### Values of surface energy and mean nearest-neighbour distance in films with (010) faces

Calculations with SevenNet-l3i5+D3(BJ), run in SevenNet 0.13.0, provide the surface energy and mean nearest-neighbour distance of the 13 films with (010) faces below.

```
crystal          crystal structure    film  surface energy (J/m²)  mean nearest-neighbour distance (Å)
SiO2(010)                   Pna2_1  10.6 Å                  2.042                                 1.60
SiGeN2O(010)                    Cm   7.5 Å                  2.183                                 1.69
Al2SiGeO7(010)                  Cm   3.9 Å                  2.325                                 1.77
MgZnO2(010)                   Cmmm   7.8 Å                  3.179                                 1.92
MgZn3O4(010)                    Cm   8.1 Å                  1.317                                 1.94
MgZn2O3(010)                  Imm2  14.7 Å                  1.212                                 1.95
YTaO4(010)                    P2/c  16.6 Å                  0.917                                 1.98
CdPdO3(010)                     Cc  14.2 Å                  0.614                                 2.00
ZrHfO4(010)                 P2_1/m   7.2 Å                  1.310                                 2.03
Os2P2NCl(010)                   Pc  11.2 Å                  0.348                                 2.08
AlGa3As2P2(010)                 Cm   3.9 Å                  0.821                                 2.34
Ga3InAs4(010)                   Cm  10.2 Å                  0.688                                 2.47
GaInSbAs(010)                 Pmm2  11.0 Å                  0.615                                 2.61
```

- The surface energy and the mean nearest-neighbour distance mostly run in opposite directions: a higher surface energy usually comes with a smaller mean nearest-neighbour distance.
- Compared with SiO2(010), MgZnO2(010) has a higher surface energy (3.179 J/m² against 2.042 J/m²) and still a mean nearest-neighbour distance that is larger (1.92 Å against 1.60 Å).
- Likewise, AlGa3As2P2(010) has a higher surface energy than CdPdO3(010) (0.821 J/m² against 0.614 J/m²) and still a larger mean nearest-neighbour distance (2.34 Å against 2.00 Å).
- The 3 crystals that contain silicon have a mean surface energy of 2.183 J/m², the others a mean of 1.102 J/m².